## Calculated formation energy and density for crystals that contain tungsten

Below are 12 crystals that contain tungsten. Their formation energy and density come from MACE-MPA-0 calculations carried out in MACE. The mean atomic mass was obtained from the chemical formula rather than from the calculations.

| crystal | formation energy (eV/atom) | density (g/cm³) | mean atomic mass (u) |
|---|---|---|---|
| Cs2WCl6 (Fm-3m) | −1.5580 | 3.6 | 73.6 |
| Zn3WN4 (P2_1) | −0.1561 | 7.0 | 54.5 |
| CrGa4Fe2WGe4 (I-42m) | −0.0168 | 8.3 | 76.4 |
| TiW3Si5 (Cm) | −0.3117 | 9.6 | 82.2 |
| ZrRu2W (P4/mmm) | −0.1442 | 12.0 | 119.3 |
| FeNiW4B4 (C2/m) | −0.4405 | 14.2 | 89.3 |
| Ta5WC6 (Cmmm) | −0.5118 | 14.5 | 96.7 |
| ScPt2W (Amm2) | −0.5675 | 15.5 | 154.7 |
| TaW2N3 (R32) | −0.5272 | 16.1 | 98.4 |
| Ta2W3Mo (Cmm2) | −0.0382 | 16.7 | 168.2 |
| Ta3W5 (Pmmm) | −0.0850 | 18.1 | 182.8 |
| Ir3W (P6_3/mmc) | −0.3468 | 21.5 | 190.1 |

The mean atomic mass and the density tend to rise together: a higher mean atomic mass usually means a higher density. ZrRu2W and Ta5WC6 go against this tendency: ZrRu2W has the higher mean atomic mass (119.3 u against 96.7 u), yet its density, 12.0 g/cm³, is lower than that of Ta5WC6, 14.5 g/cm³. More room per atom makes ZrRu2W less dense than Ta5WC6. The volume per atom is 16.560 Å³ for ZrRu2W and 11.059 Å³ for Ta5WC6, and this more than offsets the higher mean atomic mass of ZrRu2W. Of the crystals listed, 4 contain tantalum. Their mean density is 16.4 g/cm³, compared with 11.5 g/cm³ for the others. Of all entries, Ir3W has the highest density (21.5 g/cm³) and Cs2WCl6 has the lowest (3.6 g/cm³).